**Computed mean nearest-neighbour distance, maximum zone-centre phonon frequency without LO shift and elastic constant C12 of crystals that contain zinc**

Using SIESTA 5.4.2 with LDA, we calculated the mean nearest-neighbour distance, maximum zone-centre phonon frequency without LO shift and elastic constant C12 of 12 crystals that contain zinc, and the results are collected in the table. Mean atomic mass is not a calculated result but follows from the chemical formula.

```
crystal             mean atomic mass (u)  mean nearest-neighbour distance (Å)  max. phonon at Γ, no LO shift (cm⁻¹)  C12 (GPa)
CsZn4AsP2 (P4/mmm)                 66.41                               2.5576                                 325.6       21.3
Zn3CdCl8 (R-3m)                    49.35                               2.4612                                 272.9       29.5
ZnTe (zinc blende)                 96.49                               2.6240                                 194.1       44.3
MgZnSe2 (R3m)                      61.91                               2.4517                                 310.0       50.0
ZnHgS2 (P6_3mc)                    82.52                               2.3736                                 345.1       54.6
ZnCdHgSe3 (P3m1)                  102.55                               2.5093                                 240.7       57.3
Zn2PBr (P3m1)                      60.41                               2.3408                                 377.7       57.9
Zn2AsBr (P3m1)                     71.40                               2.4169                                 283.0       59.8
MgZnSe2 (P-6m2)                    61.91                               2.5140                                 327.8       70.5
ZnCdO2 (P3m1)                      52.45                               1.9926                                 572.6      113.0
ZnO (zinc blende)                  40.69                               1.9539                                 426.5      166.5
ZnSnO3 (R32)                       46.42                               2.0239                                 648.0      169.7
```

At 169.7 GPa, the elastic constant C12 of ZnSnO3 is the highest listed. CsZn4AsP2 sits at the other end with 21.3 GPa. As a rule, though not always, the entries with a larger mean nearest-neighbour distance show a lower elastic constant C12.

For MgZnSe2 (P-6m2) (mean nearest-neighbour distance 2.5140 Å, elastic constant C12 70.5 GPa) and ZnHgS2 (mean nearest-neighbour distance 2.3736 Å, elastic constant C12 54.6 GPa), the tendency fails: the larger mean nearest-neighbour distance belongs to MgZnSe2 (P-6m2), yet its elastic constant C12 is higher. Mean elastic constant C12: 149.7 GPa for the 3 crystals that contain oxygen, 49.5 GPa for the others.